# Calculated values of band gaps across crystals that contain indium

Below we give the band gaps for 6 crystals that contain indium, as calculated with optB88-vdW in SIESTA. A preceding relaxation with PBE provides the crystal structures used here. The mean atomic mass does not come from the calculations but follows directly from the formula.

```
crystal             band gap (eV)  mean atomic mass (u)
GaIn5N6 (Pmm2)               0.00                    61
InBP2 (P3m1)                 0.00                    47
Ga4InSb4As (R3m)             0.00                    96
ScAlIn2N4 (P4mm)             0.45                    45
InAlN2 (I-42d)               1.51                    42
Al2GaInN4 (P222_1)           2.02                    37
```

The 3 crystals that contain aluminium have a mean band gap of 1.33 eV, and the remaining ones a mean band gap of 0.00 eV. A larger band gap mostly goes with a lower mean atomic mass in this set.